### Crystals that contain silicon: mean nearest-neighbour distance and density

The table below holds 15 crystals that contain silicon. Its columns give the mean nearest-neighbour distance and density. The values come from calculations with PET-OMAD-S in UPET. The column for mean atomic mass comes from the chemical formula alone.

| crystal | structure | mean nearest-neighbour distance (Å) | density (g/cm³) | mean atomic mass (u) |
|---|---|---|---|---|
| TiSi2O6 | C2/c | 1.65 | 3.1 | 22.2 |
| Si7C | P-4m2 | 2.21 | 2.5 | 26.1 |
| SiSnC2 | P3m1 | 1.98 | 5.4 | 42.7 |
| Si5Ge3 | Cm | 2.37 | 3.6 | 44.8 |
| FePdSi4 | R-3m | 2.30 | 5.4 | 45.8 |
| Ni6Si2B | P-62m | 2.21 | 7.8 | 46.6 |
| ZrTi6PtSi8 | Pm | 2.48 | 5.6 | 49.9 |
| NiPdSi2 | P2_1 | 2.42 | 7.3 | 55.3 |
| Ru4Si3C | R3 | 2.18 | 8.4 | 62.6 |
| Ta2NbSi6 | C222 | 2.57 | 8.0 | 69.3 |
| Zr3HfSi4 | Pmm2 | 2.72 | 6.7 | 70.6 |
| NbW3Si8 | Cmmm | 2.61 | 8.8 | 72.4 |
| Si2Ge4SnPb | Cm | 2.47 | 5.5 | 84.1 |
| ZrPtSi2 | Pmc2_1 | 2.54 | 8.8 | 85.6 |
| SiGe2Sn5 | R3m | 2.65 | 5.4 | 95.9 |

The mean nearest-neighbour distance is largest for Zr3HfSi4 (2.72 Å). It is smallest for TiSi2O6 (1.65 Å). A higher mean atomic mass usually means a larger mean nearest-neighbour distance in this table. The link is a tendency, not an exact one. An exception appears with Ru4Si3C and Si5Ge3. Of the two, Ru4Si3C has the higher mean atomic mass: 62.6 u versus 44.8 u. Its mean nearest-neighbour distance, however, is smaller: 2.18 Å versus 2.37 Å. Si2Ge4SnPb and Ta2NbSi6 give another counterexample. Here Si2Ge4SnPb has a higher mean atomic mass than Ta2NbSi6, at 84.1 u versus 69.3 u. But the mean nearest-neighbour distance of Si2Ge4SnPb is smaller, at 2.47 Å versus 2.57 Å.